Below are the density and band gap of 8 crystals that contain boron, each obtained from an LDA calculation in Quantum ESPRESSO. With LDA, expect slightly smaller volumes than measured and correspondingly slightly higher densities.

| crystal | structure | density (g/cm³) | band gap (eV) |
|---|---|---|---|
| B3Sb2As | Imm2 | 6.06 | 0.7 |
| B3AsP2 | I-4m2 | 3.91 | 1.0 |
| WBC | P-6m2 | 12.95 | 0.0 |
| MoBC | P-6m2 | 7.96 | 0.0 |
| Mg3BN3 | P4/mmm | 2.89 | 0.3 |
| Mo5SiB2 | I4/mcm | 9.02 | 0.0 |
| LiBS2 | I-42d | 2.42 | 2.0 |
| YRh3B | Pm-3m | 9.70 | 0.0 |

In most cases, the band gap is smaller where the density is higher. B3Sb2As has a higher density than Mg3BN3 (6.06 g/cm³ against 2.89 g/cm³). Its band gap is nevertheless larger: 0.7 eV against 0.3 eV.